Computed shear modulus, mean nearest-neighbour distance and elastic constant C44 across crystals that contain caesium

Using GPAW 26.7.0 with r2SCAN, we calculated the shear modulus, mean nearest-neighbour distance and elastic constant C44 of 7 crystals that contain caesium. The results are tabulated here. The mean atomic mass is not a calculated result but follows from the formula.

| crystal | structure | shear modulus (GPa) | mean nearest-neighbour distance (Å) | C44 (GPa) | mean atomic mass (u) |
|---|---|---|---|---|---|
| Cs2NaInCl6 | Fm-3m | 14 | 2.791 | 11.97 | 62 |
| CsGeBr3 | cubic perovskite | 15 | 3.006 | 11.92 | 89 |
| Cs2AgBiBr6 | Fm-3m | 10 | 3.061 | 7.92 | 106 |
| CsSnCl3 | cubic perovskite | 11 | 3.014 | 6.30 | 72 |
| CsLiBr2 | P4/nmm | 7 | 2.844 | 4.08 | 75 |
| CsLiCl2 | P4/nmm | 8 | 2.688 | 3.75 | 53 |
| Cs3Sr | Cu3Au type | 1 | 5.172 | 2.39 | 122 |

The data show a tendency for elastic constant C44 to be higher where shear modulus is higher. Compared with Cs2NaInCl6, CsGeBr3 has a higher shear modulus (15 GPa versus 14 GPa) and yet a lower elastic constant C44 (11.92 GPa versus 11.97 GPa). Across the set, elastic constant C44 spans 2.39 GPa (Cs3Sr) to 11.97 GPa (Cs2NaInCl6).